### Crystals that contain vanadium compared by mean nearest-neighbour distance and density

Using MACE-MPA-0 in MACE, we obtained the mean nearest-neighbour distance and density of 8 crystals that contain vanadium. The table shows them. The column for mean atomic mass is derived from the formula rather than calculated.

\begin{tabular}{lrrrr}
\hline
crystal & structure & mean nearest-neighbour distance (Å) & density (g/cm³) & mean atomic mass (u) \\
\hline
Ta5V3N8 & Amm2 & 2.1358 & 12.219 & 73.1 \\
ZrVO4 & Pc & 1.9444 & 5.067 & 34.4 \\
V4AlC3 & P6\_3/mmc & 2.1145 & 5.319 & 33.3 \\
VCo2MoSi2 & Pmn2\_1 & 2.3333 & 7.283 & 53.5 \\
NbVP2 & Imm2 & 2.4322 & 5.901 & 51.4 \\
Ti3VC2N2 & R-3m & 2.1090 & 5.343 & 30.8 \\
HfTa2VO8 & C222 & 2.0128 & 7.384 & 59.9 \\
VMoN2 & P4/mmm & 2.1081 & 7.714 & 43.7 \\
\hline
\end{tabular}

In most cases, a higher mean atomic mass goes with a higher density. Compare ZrVO4 with Ti3VC2N2. The mean atomic mass of ZrVO4 is higher, at 34.4 u against 30.8 u. But its density is lower, at 5.067 g/cm³ against 5.343 g/cm³. Although the atoms of ZrVO4 are heavier on average, ZrVO4 has the lower density. Its atoms occupy more space, 11.26 Å³ against 9.58 Å³ for Ti3VC2N2. This fully explains the difference. Another exception involves VCo2MoSi2 and VMoN2. VCo2MoSi2 has the higher mean atomic mass, with 53.5 u compared with 43.7 u for VMoN2. Even so, its density of 7.283 g/cm³ is lower than the 7.714 g/cm³ of VMoN2. The volume per atom of VCo2MoSi2 is 12.19 Å³, compared with 9.41 Å³ for VMoN2. This outweighs the heavier atoms of VCo2MoSi2, so VCo2MoSi2 is the less dense of the two. The highest density in the table belongs to Ta5V3N8 (12.219 g/cm³). The lowest density belongs to ZrVO4 (5.067 g/cm³).